Calculated volume per atom and density of states near the Fermi level of crystals of space group Pm

The table lists volume per atom and density of states near the Fermi level for 16 crystals of space group Pm. All values were calculated with LDA in VASP 6.6.1.

| crystal | volume per atom (Å³) | DOS within 0.2 eV of the Fermi level (states/eV per atom) |
|---|---|---|
| V2W3C2N3 | 9.4 | 0.198 |
| Pd2Pt2Si3Ge | 14.9 | 0.251 |
| NiPtSiGe | 13.8 | 0.256 |
| ZrHfNi2Si4 | 13.7 | 0.262 |
| CoPd3Si3Ge | 13.8 | 0.279 |
| ZrTi3Si4 | 15.0 | 0.300 |
| CoNi2PdGe4 | 13.4 | 0.318 |
| Ni2PdRuGe4 | 14.0 | 0.325 |
| Al2Ni4BiSb | 14.4 | 0.400 |
| Ti2PtIrSi4 | 13.8 | 0.434 |
| ZrHfV2Si4 | 14.6 | 0.655 |
| Mn3Mo3Sn2 | 14.4 | 0.848 |
| Nb2PtIrMo4 | 15.5 | 1.133 |
| Hf5Nb3 | 19.5 | 1.156 |
| Ti5Nb3 | 16.5 | 1.231 |
| Zr5Nb3 | 19.8 | 1.280 |

Zr5Nb3 has the largest volume per atom in the table, 19.8 Å³. The smallest volume per atom belongs to V2W3C2N3, with 9.4 Å³. Where the density of states near the Fermi level is higher, the volume per atom is mostly larger too. Ti2PtIrSi4 does not follow this. Its density of states near the Fermi level is higher than that of Pd2Pt2Si3Ge, 0.434 states/eV per atom against 0.251 states/eV per atom. Yet its volume per atom is smaller: 13.8 Å³ against 14.9 Å³.